The table lists longitudinal speed of sound, lattice thermal conductivity at 300 K and elastic constant C11 for 10 crystals that contain antimony, calculated with PBEsol in the unnamed code. Whether all of these crystals can be made is not settled by calculations of this kind. Some are known only on paper.

```
crystal,longitudinal speed of sound (km/s),lattice thermal conductivity at 300 K (W/(m K)),C11 (GPa)
Ga2In5Sb7 (R3m),3.6,8.14,77.3
AlIn4Sb5 (R3m),3.7,9.70,77.2
Ga3In2Sb5 (I-4m2),3.8,10.05,84.4
In4SbAs2P (R3m),4.0,10.06,90.1
Ga5InSb6 (P3m1),3.9,11.06,89.7
Al3GaInSb5 (R3m),4.3,12.97,91.5
Ga7InSb8 (F-43m),3.9,16.78,76.0
Al6Sb2AsP3 (P3m1),6.0,21.79,126.2
AlGa4Sb5 (I-4m2),4.2,24.27,98.7
Al6SbAs4P (P3m1),5.7,26.73,123.9
```

Lattice thermal conductivity at 300 K ranges from 8.14 W/(m K) for Ga2In5Sb7 to 26.73 W/(m K) for Al6SbAs4P. In most pairs of crystals, the one with the higher longitudinal speed of sound also has the higher lattice thermal conductivity at 300 K. In4SbAs2P and Ga7InSb8 break the pattern. Longitudinal speed of sound: 4.0 km/s for In4SbAs2P, 3.9 km/s for Ga7InSb8. Lattice thermal conductivity at 300 K: 10.06 W/(m K) for In4SbAs2P, 16.78 W/(m K) for Ga7InSb8, so the lattice thermal conductivity at 300 K of In4SbAs2P is lower. The 7 crystals that contain indium have a mean lattice thermal conductivity at 300 K of 11.25 W/(m K). The others average 24.26 W/(m K).